## Table of computed lattice parameter a, maximum atomic spin moment and band gap on the k-point mesh for crystals of space group Im-3m that contain fluorine

Below we give the lattice parameter a, maximum atomic spin moment and band gap on the k-point mesh for 13 crystals of space group Im-3m that contain fluorine, as calculated with PBE+U in VASP 6.6.1. A gap below 0.1 eV counts as zero.

| crystal | a (Å) | max. spin moment of an atom (μB) | gap on the k-point mesh (eV) |
|---|---|---|---|
| Mn3PF12 | 7.946 | 4.46 | 0.00 |
| Mn3SbF12 | 8.142 | 4.46 | 0.00 |
| Mn3AsF12 | 8.026 | 4.46 | 0.00 |
| Mn3BiF12 | 8.159 | 3.94 | 0.00 |
| AlCo3F12 | 7.583 | 3.35 | 0.71 |
| Co3BiF12 | 8.074 | 3.27 | 1.27 |
| Cr3AsF12 | 7.882 | 2.91 | 2.11 |
| Na4MgFe3F12 | 8.161 | 3.79 | 2.38 |
| Cr3BiF12 | 8.144 | 2.91 | 2.71 |
| K4Mn3ZnF12 | 8.457 | 4.67 | 2.94 |
| K4MgMn3F12 | 8.417 | 4.67 | 3.45 |
| Rb4MgMn3F12 | 8.526 | 4.67 | 3.76 |
| K4ZnNi3F12 | 8.163 | 1.84 | 4.61 |

Rb4MgMn3F12 has the largest lattice parameter a in the table (8.526 Å), and AlCo3F12 has the smallest lattice parameter a (7.583 Å). A larger lattice parameter a mostly goes with a larger band gap on the k-point mesh in this set. The trend does not hold for Mn3BiF12 and Cr3AsF12. Although the lattice parameter a of Mn3BiF12 is larger (8.159 Å against 7.882 Å), its band gap on the k-point mesh is smaller (0.00 eV against 2.11 eV). We split the table into the 3 crystals that contain magnesium and the others. Their mean lattice parameter a is 8.368 Å and 8.058 Å, respectively. Whether all of these crystals can be prepared remains open from such calculations, since some exist only on paper.